# Table of density and density of states near the Fermi level for elemental crystals

The table holds calculated density and density of states near the Fermi level. It covers 19 elemental crystals. The method is r2SCAN, and the program is VASP.

| crystal | structure | density (g/cm³) | DOS within 0.2 eV of the Fermi level (states/eV per atom) |
|---|---|---|---|
| K | bcc | 0.85 | 0.70 |
| Rb | bcc | 1.50 | 0.83 |
| Be | P4_2/mnm | 1.87 | 0.08 |
| Al | Ia-3 | 1.90 | 0.64 |
| Al | I-43d | 2.61 | 0.39 |
| Ti | Ibam | 4.59 | 1.02 |
| Ga | bcc | 6.40 | 0.38 |
| Zn | Fmmm | 7.32 | 0.22 |
| Sb | fcc | 7.46 | 0.68 |
| Nb | Cccm | 8.37 | 1.00 |
| Cd | I4/mmm | 8.39 | 0.30 |
| Cu | R-3m | 9.19 | 0.29 |
| Bi | R-3m | 9.48 | 0.07 |
| Mo | Ibam | 9.97 | 1.02 |
| Ag | P6_3/mmc | 10.33 | 0.27 |
| Pb | fcc | 11.03 | 0.49 |
| Au | R-3m | 18.59 | 0.28 |
| Pt | P6_3/mmc | 21.06 | 1.66 |
| Os | hcp | 22.49 | 0.56 |

The density of states near the Fermi level ranges from 0.07 states/eV per atom for Bi to 1.66 states/eV per atom for Pt. The densities of states near the Fermi level and the densities in this table are not clearly related.